I calculated the lattice parameter a and formation energy of 16 crystals of space group P3m1 that contain iodine with PBE+D3(BJ) in GPAW, and the table below lists the results.

| crystal | a (Å) | formation energy (eV/atom) |
|---|---|---|
| TiPI | 3.647 | -0.74 |
| CuSbPI | 3.906 | -0.06 |
| Zn4P2IBr | 4.012 | -0.38 |
| Al2GePbI2 | 4.029 | -0.22 |
| Zn2PI | 4.041 | -0.35 |
| ZnHgPI | 4.089 | -0.25 |
| Be2BiI | 4.124 | 0.25 |
| ZnHgAsI | 4.227 | -0.24 |
| ZnPb2I6 | 4.313 | -0.86 |
| Cu2SbI | 4.319 | 0.04 |
| BiTeI | 4.338 | -0.50 |
| Hg2PI | 4.377 | -0.12 |
| HgPb2I6 | 4.447 | -0.82 |
| ZnHgSbI | 4.482 | -0.18 |
| ZnHgBiI | 4.626 | -0.11 |
| NaSbI2Cl2 | 4.671 | -0.91 |

I see no clear relation between the lattice parameter a and the formation energy in this table. The largest lattice parameter a here belongs to NaSbI2Cl2, at 4.671 Å. At the other end is TiPI, with 3.647 Å.